**Volume per atom and formation energy across crystals that contain aluminium**

The volume per atom and formation energy below were calculated for 9 crystals that contain aluminium with PET-OMAD-S, using UPET. The mean atomic mass column is derived from the formula, not computed.

| crystal | mean atomic mass (u) | volume per atom (Å³) | formation energy (eV/atom) |
|---|---|---|---|
| ScAl2N3 (Cmc2_1) | 23 | 11.48 | -1.57 |
| Al5InN6 (Cm) | 28 | 11.22 | -1.20 |
| ScAl2Ga4AsN8 (I-4m2) | 35 | 11.92 | -0.69 |
| Al5In3As8 (Amm2) | 67 | 24.74 | -0.33 |
| Al4SbP3 (Pmm2) | 40 | 22.29 | -0.42 |
| AlIn7As8 (Pmm2) | 89 | 27.54 | -0.22 |
| Al2InSbN2 (I-4m2) | 53 | 16.95 | -0.23 |
| AlIn2Sb2N (Imm2) | 86 | 24.65 | -0.05 |
| AlGa4InAs6 (Cm) | 73 | 23.61 | -0.30 |

Crystals with a higher mean atomic mass mostly have a higher formation energy as well. Compare Al5In3As8 and Al2InSbN2: the mean atomic mass of Al5In3As8 is higher (67 u against 53 u), but its formation energy is lower (-0.33 eV/atom against -0.23 eV/atom). Mean formation energy: -0.39 eV/atom for the 6 crystals that contain indium, -0.89 eV/atom for the others.